Using FLEUR MaX-R8.1 and PBEsol, we obtained the Fermi velocity and density of states near the Fermi level of 12 crystals with the Heusler structure that contain silver, listed in the table that follows. We include the mean atomic mass for reference. It is obtained from the formula, not computed.

\begin{tabular}{lrrr}
\hline
crystal & mean atomic mass (u) & mean Fermi velocity (×10⁵ m/s) & DOS within 0.2 eV of the Fermi level (states/eV per atom) \\
\hline
Al2CoAg & 55.2 & 5.38 & 0.6 \\
Mg2CdAg & 67.2 & 12.62 & 0.3 \\
TiNi2Ag & 68.3 & 3.40 & 0.9 \\
LiAg2Ge & 73.8 & 10.36 & 0.2 \\
LiCdAg2 & 83.8 & 11.85 & 0.3 \\
LiAg2Sn & 85.3 & 12.24 & 0.2 \\
MnAg2Sn & 97.3 & 7.05 & 0.3 \\
ZnAg2Sn & 100.0 & 10.95 & 0.3 \\
InAg2Ge & 100.8 & 9.38 & 0.5 \\
TbGaAg2 & 111.1 & 1.33 & 2.0 \\
HfInAg2 & 127.3 & 7.07 & 0.4 \\
Lu2TlAg & 165.5 & 3.01 & 0.7 \\
\hline
\end{tabular}

At the top end of the Fermi velocity values sits Mg2CdAg with 12.62 ×10⁵ m/s. At the bottom end is TbGaAg2 with 1.33 ×10⁵ m/s. Broadly, where the Fermi velocity is higher, the density of states near the Fermi level is lower. Mg2CdAg and LiAg2Ge run against this pattern. Mg2CdAg has the higher Fermi velocity (12.62 ×10⁵ m/s vs. 10.36 ×10⁵ m/s), and still its density of states near the Fermi level, 0.3 states/eV per atom, is higher than the 0.2 states/eV per atom found for LiAg2Ge. The mean Fermi velocity is 11.48 ×10⁵ m/s among the 3 entries that contain lithium and 6.69 ×10⁵ m/s among those that do not.